Crystals of three elements and their band gap, effective hole mass and effective electron mass

Calculated values of band gap, effective hole mass and effective electron mass are reported here for 6 crystals of three elements. They were obtained with VASP at the HSEsol level. The atomic positions and cell parameters used were those obtained from a previous PBEsol relaxation. Unlike the other columns, the mean atomic mass is obtained from the formula alone and not from the calculations.

```
crystal        band gap (eV)  mean atomic mass (u)  hole mass (mₑ)  electron mass (mₑ)
ZnCd3Te4 (Cm)          1.567                 114.1             0.3               0.103
InBN2 (P3m1)           1.886                  38.4             0.5               0.244
Mg3ZnTe4 (Cm)          2.495                  81.1             0.4               0.183
ScBN2 (P3m1)           3.063                  20.9             1.0               0.946
GaBN2 (P3m1)           4.733                  27.1             0.7               0.390
AlBN2 (P3m1)           5.368                  16.5             0.8               0.470
```

Sorting by effective hole mass and sorting by effective electron mass lead to identical orders for all crystals listed. The values AlBN2 0.470 mₑ, GaBN2 0.390 mₑ, InBN2 0.244 mₑ show a monotonic decrease in the effective electron mass as the varying element descends its group.